Films with (100) faces: work function and surface energy

Listed are 10 films with (100) faces together with their work function and surface energy. The numbers come from calculations with PBEsol, run in VASP.

| crystal | crystal structure | film | work function (eV) | surface energy (J/m²) |
|---|---|---|---|---|
| Be3Ni(100) | I4/mmm | 9.4 Å | 4.748 | 2.55 |
| Nb2AsP(100) | Imm2 | 6.7 Å | 4.647 | 2.63 |
| NbAs2(100) | C2/m | 4.1 Å | 5.080 | 1.26 |
| CoB(100) | Pnma | 7.6 Å | 4.433 | 3.51 |
| Sc3CoC4(100) | Immm | 6.8 Å | 3.601 | 2.36 |
| Hf4CdPt(100) | C2/m | 5.6 Å | 3.939 | 2.74 |
| TiTaSi4(100) | Amm2 | 5.3 Å | 4.675 | 2.16 |
| Ni7RuSi4(100) | C2/m | 10.1 Å | 4.452 | 2.21 |
| SrCu2Ge2(100) | I4/mmm | 4.2 Å | 3.602 | 1.06 |
| ZrGeTe(100) | P4/nmm | 15.5 Å | 4.194 | 1.35 |

The work function spans a range from 3.601 eV for Sc3CoC4(100) up to 5.080 eV for NbAs2(100), which mark the smallest and largest values in the set. There is no clear trend linking the work function to the surface energy in this set. Although the work function of CoB(100) (4.433 eV) nearly matches that of Ni7RuSi4(100) (4.452 eV), the surface energy of CoB(100) is 3.51 J/m², well away from the 2.21 J/m² of Ni7RuSi4(100).